The following table contains calculated maximum shift of a host atom and defect formation energy for 9 indium interstitials. The calculations used PET-OMat-S as implemented in UPET.

| crystal | crystal structure | defect | max. shift of a host atom (Å) | defect formation energy (eV) |
|---|---|---|---|---|
| In5As4N | R3m | In interstitial, cell of 31 atoms | 3.138 | -0.520 |
| CuInS2 | P6_3/mmc | In interstitial, cell of 33 atoms | 0.615 | 0.267 |
| AlGa2InSb4 | R3m | In interstitial, cell of 33 atoms | 2.688 | 1.258 |
| In3SbP2 | C222 | In interstitial, cell of 25 atoms | 0.291 | 2.002 |
| AlInSn2O6 | R3 | In interstitial, cell of 41 atoms | 1.011 | 2.807 |
| YAl2InN4 | P3m1 | In interstitial, +3% biaxial strain in the (0001) plane, cell of 33 atoms | 2.211 | 4.122 |
| ScInN2 | P3m1 | In interstitial, −1% biaxial strain in the (0001) plane, cell of 37 atoms | 1.168 | 5.082 |
| AlGaIn2O6 | P-6m2 | In interstitial, cell of 31 atoms | 2.308 | 5.188 |
| InAlN2 | Pmn2_1 | In interstitial, cell of 33 atoms | 1.339 | 7.043 |

No clear relation between the defect formation energy and the maximum shift of a host atom is apparent in the table. The 5 crystals in the table that contain aluminium differ in mean defect formation energy from the others: 4.084 eV compared with 1.708 eV. All defects are neutral, and their energies refer to atoms exchanged with the pure elements.